**Crystals that contain manganese: net spin moment per atom, Fermi velocity and degree of spin polarisation near the Fermi level**

This table contains 12 crystals that contain manganese. Their net spin moment per atom, Fermi velocity and degree of spin polarisation near the Fermi level were not taken from experiment but calculated with PW91 in FLEUR. The geometries are those obtained from an earlier relaxation with PBE. The mean atomic mass is not a calculated result but follows directly from the chemical formula.

```
crystal             net moment per atom (μB)  mean Fermi velocity (×10⁵ m/s)  mean atomic mass (u)  degree of spin polarisation (%)
MnPt3 (Cu3Au type)                      1.08                             3.9                160.04                             21.7
MnZnPd2 (Pmmm)                          1.10                             6.3                 83.29                             15.8
MnCoNiPd (Pmmm)                         1.49                             2.8                 69.75                             34.5
MnFeNiPd (Pmmm)                         1.85                             3.1                 68.97                             55.5
MnFeCoNi (Pmmm)                         2.17                             2.4                 57.10                             60.5
MnFeNi2 (P4/mmm)                        1.87                             3.4                 57.04                             38.6
MnNi (P4/mmm)                           2.19                             3.3                 56.82                             61.4
MnAl2Ag (P4/mmm)                        0.50                             4.3                 54.19                             12.8
LiMnFeNi (Pmmm)                         1.75                             3.0                 44.10                             59.3
MnAl2Cu (P4/mmm)                        0.54                             4.6                 43.11                              4.4
MnAl2Ni (P4/mmm)                        0.54                             4.4                 41.90                             22.3
MnFeB2 (Amm2)                           0.80                             3.0                 33.10                             28.6
```

The highest degree of spin polarisation near the Fermi level in the table is found for MnNi (61.4 %), the lowest for MnAl2Cu (4.4 %). For most crystals in the table, a higher degree of spin polarisation near the Fermi level is accompanied by a larger net spin moment per atom.

An exception to this tendency is LiMnFeNi: its degree of spin polarisation near the Fermi level is higher than that of MnFeNi2 (59.3 % against 38.6 %), yet its net spin moment per atom is smaller (1.75 μB against 1.87 μB). A further exception is found for MnAl2Ni and MnZnPd2: the degree of spin polarisation near the Fermi level of MnAl2Ni is higher (22.3 % against 15.8 %), yet its net spin moment per atom is smaller (0.54 μB against 1.10 μB).

Calculations of this kind do not show whether all of these crystals can be made. Some of them exist only on paper.